Listed here are 8 films that contain aluminium together with their minimum direct gap, mean nearest-neighbour distance and ionisation energy, as calculated in GPAW at the PBEsol level.

```
crystal         crystal structure    film  minimum direct gap (eV)  mean nearest-neighbour distance (Å)  ionisation energy (eV)
Al2O3(010)                   Pbcn   9.6 Å                      2.6                                 1.85                     6.4
AlN(110)              zinc blende   9.3 Å                      2.9                                 1.85                     5.7
Al3As2P(100)                I-4m2   4.0 Å                      2.1                                 2.36                     5.7
Al2InP3(11-20)               P3m1   5.9 Å                      0.6                                 2.37                     5.5
AlAgTe2(11-20)               P3m1   8.8 Å                      1.3                                 2.63                     5.3
Al2GaAs3(100)                Imm2  12.1 Å                      1.2                                 2.45                     5.2
AlGeP(11-20)                 P3m1   9.8 Å                      0.4                                 2.37                     5.1
AlGaInAs3(010)               Imm2   6.2 Å                      0.8                                 2.50                     5.0
```

- Crystals with a higher ionisation energy generally have a smaller mean nearest-neighbour distance, though not without exception.
- Compare AlAgTe2(11-20) and AlGeP(11-20): the ionisation energy is higher for AlAgTe2(11-20) (5.3 eV as opposed to 5.1 eV), yet the mean nearest-neighbour distance of AlAgTe2(11-20) is larger, at 2.63 Å against 2.37 Å.
- Al2O3(010) has the highest ionisation energy in the table, at 6.4 eV, while AlGaInAs3(010) has the lowest, at 5.0 eV.